### Table of densities of states near the Fermi level for crystals of two elements

This table collects calculated densities of states near the Fermi level for 10 crystals of two elements. The method throughout is AM05, and the program is VASP. All structures were first relaxed with PBE. Only then were the listed properties calculated, with a different method. The mean atomic mass listed here follows from the formula alone and is not an output of the calculations.

| crystal | mean atomic mass (u) | DOS within 0.2 eV of the Fermi level (states/eV per atom) |
|---|---|---|
| Na3Sb (Pmm2) | 48 | 0.267 |
| GeAs (I4mm) | 74 | 0.275 |
| ZrN (rock salt) | 53 | 0.334 |
| Re3B (Cmcm) | 142 | 0.557 |
| TiW4 (C2/m) | 157 | 0.631 |
| Zr3N (P6_322) | 72 | 0.666 |
| TiAl (P4/mmm) | 37 | 0.925 |
| Ta5W3 (Im-3m) | 182 | 0.935 |
| Ti5W3 (Im-3m) | 99 | 1.678 |
| Ti2Ni (antifluorite) | 51 | 1.873 |

Among these crystals the density of states near the Fermi level is highest for Ti2Ni and lowest for Na3Sb, with values of 1.873 states/eV per atom and 0.267 states/eV per atom. The mean atomic mass does not follow the density of states near the Fermi level in any clear way across the crystals listed. Averaged over the 4 crystals that contain titanium, the density of states near the Fermi level is 1.277 states/eV per atom, compared with 0.506 states/eV per atom for the rest.